All values in the table come from r2SCAN calculations in the unnamed plane-wave code, and they cover the ionisation energy, surface energy and minimum direct gap of 7 films with (010) faces.

| crystal | crystal structure | film | ionisation energy (eV) | surface energy (J/m²) | minimum direct gap (eV) |
|---|---|---|---|---|---|
| KClO3(010) | P2_1/m | 14.0 Å | 6.9 | 0.24 | 5.662 |
| SrN6(010) | Fddd | 5.7 Å | 6.0 | 0.36 | 4.455 |
| BaSe2(010) | C2/c | 4.8 Å | 5.5 | 0.45 | 1.702 |
| AlGaIn2P4(010) | Cm | 10.1 Å | 5.6 | 0.81 | 1.731 |
| Al4GaAs5(010) | Cm | 8.0 Å | 5.6 | 0.82 | 1.734 |
| AlGa3P2N2(010) | Cm | 8.8 Å | 5.6 | 0.89 | 1.868 |
| ScAlN2(010) | Pna2_1 | 10.3 Å | 4.7 | 1.90 | 3.032 |

In terms of surface energy, the range runs from 0.24 J/m² for KClO3(010) up to 1.90 J/m² for ScAlN2(010). Where the ionisation energy is higher, the surface energy tends to be lower.

Al4GaAs5(010) and BaSe2(010) go the other way. The ionisation energy is 5.6 eV for Al4GaAs5(010) and 5.5 eV for BaSe2(010), so higher for Al4GaAs5(010), but the surface energy of Al4GaAs5(010) is higher, 0.82 J/m² against 0.45 J/m². On average, the surface energy is 1.10 J/m² for the 4 crystals that contain aluminium and 0.35 J/m² for the others.